The table lists the density, isotopically pure lattice thermal conductivity at 300 K and volume per atom of 6 crystals of space group P3m1 that contain nitrogen, calculated with PET-OMat-S+D3(BJ) in UPET.

| crystal | density (g/cm³) | lattice thermal conductivity at 300 K, single isotopes (W/(m K)) | volume per atom (Å³) |
|---|---|---|---|
| ScGaN2 | 4.583 | 49.3 | 12.924 |
| Al5GaN6 | 3.773 | 137.8 | 10.586 |
| Ga7InN8 | 6.185 | 102.9 | 11.997 |
| Ga5InN6 | 6.218 | 99.4 | 12.184 |
| ScAlN2 | 3.374 | 69.1 | 12.297 |
| AlBPN | 3.028 | 191.1 | 11.350 |

AlBPN has the highest isotopically pure lattice thermal conductivity at 300 K in the table, 191.1 W/(m K), and ScGaN2 has the lowest isotopically pure lattice thermal conductivity at 300 K, 49.3 W/(m K). The isotopically pure lattice thermal conductivity at 300 K and the volume per atom tend to move in opposite directions: a higher isotopically pure lattice thermal conductivity at 300 K usually comes with a smaller volume per atom. AlBPN and Al5GaN6 run counter to this tendency. The isotopically pure lattice thermal conductivity at 300 K of AlBPN (191.1 W/(m K)) exceeds that of Al5GaN6 (137.8 W/(m K)), whereas the volume per atom of AlBPN (11.350 Å³) is larger than that of Al5GaN6 (10.586 Å³). Averaged over the 3 crystals that contain aluminium, the isotopically pure lattice thermal conductivity at 300 K is 132.7 W/(m K). For the rest it is 83.9 W/(m K).